## Crystals of space group I4/mmm compared by net spin moment per atom, density of states near the Fermi level and maximum atomic orbital moment

We ran PBEsol+SOC calculations in VASP for 16 crystals of space group I4/mmm, and the table gives their net spin moment per atom, density of states near the Fermi level and maximum atomic orbital moment. These calculations start from structures that had already been relaxed with r2SCAN. The column for mean atomic mass is taken from the formula, not from the calculations.

| crystal | net moment per atom (μB) | mean atomic mass (u) | DOS within 0.2 eV of the Fermi level (states/eV per atom) | max. orbital moment of an atom (μB) |
|---|---|---|---|---|
| Ti3Co4 | 0.710 | 54.19 | 1.2 | 0.068 |
| Fe2NiPt5 | 1.103 | 143.22 | 1.1 | 0.076 |
| LiNi8 | 0.486 | 52.94 | 1.6 | 0.047 |
| Ti3Cu4 | 0.058 | 56.83 | 0.5 | 0.003 |
| Ba2Fe2Se2Br2O | 0.870 | 80.01 | 0.5 | 0.073 |
| La2NiO4 | 0.122 | 57.22 | 0.2 | 0.021 |
| VCu8 | 0.282 | 62.15 | 0.7 | 0.019 |
| VPb2O4 | 0.138 | 75.62 | 0.3 | 0.009 |
| MnCo5Pt2 | 1.542 | 92.47 | 1.2 | 0.086 |
| FeCo4Ni4 | 1.290 | 58.48 | 1.0 | 0.076 |
| Ca2VO4 | 0.112 | 27.87 | 0.3 | 0.022 |
| Sr2VO4 | 0.115 | 41.45 | 0.3 | 0.025 |
| Ba2Fe2Se2OF2 | 0.890 | 66.48 | 0.4 | 0.069 |
| MnCo5Ni2 | 1.542 | 58.37 | 1.2 | 0.079 |
| MnCo5Pd2 | 1.587 | 70.31 | 1.1 | 0.096 |
| Sc2Zn4FeGe2 | 0.203 | 61.39 | 0.5 | 0.069 |

Of all entries, MnCo5Pd2 has the largest net spin moment per atom (1.587 μB) and Ti3Cu4 the smallest net spin moment per atom (0.058 μB). In most pairs, the crystal with the larger maximum atomic orbital moment also has the larger net spin moment per atom. Ca2VO4 and VPb2O4 go against this. The maximum atomic orbital moment is 0.022 μB for Ca2VO4 and 0.009 μB for VPb2O4, while the net spin moment per atom is 0.112 μB for Ca2VO4 and 0.138 μB for VPb2O4, so Ca2VO4 has the smaller net spin moment per atom despite its larger maximum atomic orbital moment. A mean net spin moment per atom of 1.557 μB holds for the 3 crystals that contain manganese, compared with 0.491 μB for the others.